# The mean nearest-neighbour distance and density of crystals of space group P3m1

Using PBE in VASP, we calculated the mean nearest-neighbour distance and density of 17 crystals of space group P3m1, and the results are collected in the table below. The figure for mean atomic mass is no product of the calculations: the formula fixes it.

```
crystal       mean nearest-neighbour distance (Å)  density (g/cm³)  mean atomic mass (u)
Si3Ge5                                      2.427             4.15                    56
GaIn2SbAs2                                  2.659             5.28                    95
TiWSi                                       2.580             8.92                    87
Mg2Cd4SeS5                                  2.528             3.97                    61
MgZn2CdO4                                   2.014             5.13                    41
NaGaInCuO4                                  2.022             5.11                    42
Cu5SnO6                                     1.987             5.81                    44
Si3Ge13                                     2.449             4.63                    64
MgZnCdSe3                                   2.555             4.55                    73
HfNb3Al2C2                                  2.371             7.36                    67
AlAsN2                                      1.924             3.69                    32
AlInBi2                                     2.835             6.35                   140
Zn2CdTeSe2                                  2.565             5.30                    88
Tl3BiSbCl9                                  2.764             4.29                    90
AlBSbP                                      2.170             3.99                    48
Rb2Al2BiSbO7                                2.014             4.43                    51
Ta2CuAgS4                                   2.393             7.89                    83
```

As a loose trend, the mean atomic mass is higher in those crystals whose mean nearest-neighbour distance is larger. The trend is not without exceptions. The mean nearest-neighbour distance of Mg2Cd4SeS5 is larger than that of Ta2CuAgS4, 2.528 Å compared with 2.393 Å, but the mean atomic mass of Mg2Cd4SeS5 is lower: 61 u against 83 u. Of all the crystals here, AlInBi2 has the largest mean nearest-neighbour distance, at 2.835 Å, and AlAsN2 the smallest mean nearest-neighbour distance, at 1.924 Å.

PBE usually gives volumes slightly larger than measured ones, and so densities that are slightly too low.